### Point defects in crystals that contain arsenic compared by defect formation energy and density of states near the Fermi level

Using PBEsol in Quantum ESPRESSO 7.5, we obtained the defect formation energy and density of states near the Fermi level of 12 point defects in crystals that contain arsenic. The table shows them.

```
crystal      crystal structure                                             defect  defect formation energy (eV)  DOS within 0.4 eV of the Fermi level (states/eV per atom)
Re3As2S3                 P-62m                As-on-Re antisite, cell of 24 atoms                         0.100                                                       0.57
Li2Mg3As2Se             P4/mmm         Mg vacancy (6-fold site), cell of 31 atoms                         2.609                                                       0.36
SrZrAs2                   R-3m                       Sr vacancy, cell of 27 atoms                         4.066                                                       0.29
BaTi2As2O               P4/mmm                  Ti interstitial, cell of 25 atoms                         1.589                                                       0.69
GaBAsP                    P3m1                 As-on-B antisite, cell of 36 atoms                         0.689                                                       0.14
Cu8Sb3As                  P4mm         Sb vacancy (site 2 of 3), cell of 23 atoms                         1.733                                                       0.34
Rh2As             antifluorite                Rh-on-As antisite, cell of 24 atoms                         4.710                                                       0.63
Sr2AsH                  P4/mmm                        H vacancy, cell of 31 atoms                         1.353                                                       0.14
Ga2AsN                    P3m1                Ga-on-As antisite, cell of 36 atoms                         0.708                                                       0.13
TaAs                   WC type                   N interstitial, cell of 37 atoms                         0.315                                                       0.22
Mg10InAs                  Amm2  As-on-Mg antisite (site 3 of 7), cell of 36 atoms                        -0.656                                                       0.41
Na2Zn2SbAs                P4mm                  Na interstitial, cell of 25 atoms                         1.188                                                       0.13
```

No clear trend connects the defect formation energy with the density of states near the Fermi level in this set. The defect formation energy is highest for the Rh-on-As antisite in Rh2As, at 4.710 eV, and lowest for the As-on-Mg antisite in Mg10InAs, at -0.656 eV.

Defect energies are for neutral defects, with atoms exchanged with the pure elements.